### Crystals of three elements: effective hole mass and band gap

For 11 crystals of three elements, the table gives effective hole mass and band gap. The values come from GLLB-SC calculations that I run in GPAW. The geometries are those relaxed with HSE06, a separate step with another method. The mean atomic mass is taken from the formula, not from the calculations.

| crystal | hole mass (mₑ) | band gap (eV) | mean atomic mass (u) |
|---|---|---|---|
| TaNbO5 (Cm) | 1.354 | 5.38 | 51 |
| V2Zn2O7 (C2/m) | 2.317 | 3.92 | 31 |
| Ba5TeSe4 (I4/m) | 0.566 | 3.77 | 113 |
| ScCuS2 (R-3m) | 0.554 | 2.87 | 43 |
| Al3GaP4 (Amm2) | 0.345 | 2.73 | 34 |
| Al3InP4 (Amm2) | 0.355 | 2.49 | 40 |
| CdSiP2 (I-42d) | 0.327 | 2.37 | 51 |
| ZnSnP2 (I-42d) | 0.190 | 1.65 | 62 |
| B4SbP3 (I-42m) | 0.281 | 1.46 | 32 |
| SnPb5Te6 (C2/m) | 0.130 | 1.05 | 160 |
| MgGeSb2 (I-42d) | 0.132 | 0.90 | 85 |

MgGeSb2 has the smallest band gap, 0.90 eV, and TaNbO5 the largest, 5.38 eV. Crystals with a larger effective hole mass mostly have a larger band gap as well, though not without exception. V2Zn2O7 and TaNbO5 go against this: V2Zn2O7 has the larger effective hole mass (2.317 mₑ against 1.354 mₑ), yet its band gap is smaller, 3.92 eV against 5.38 eV.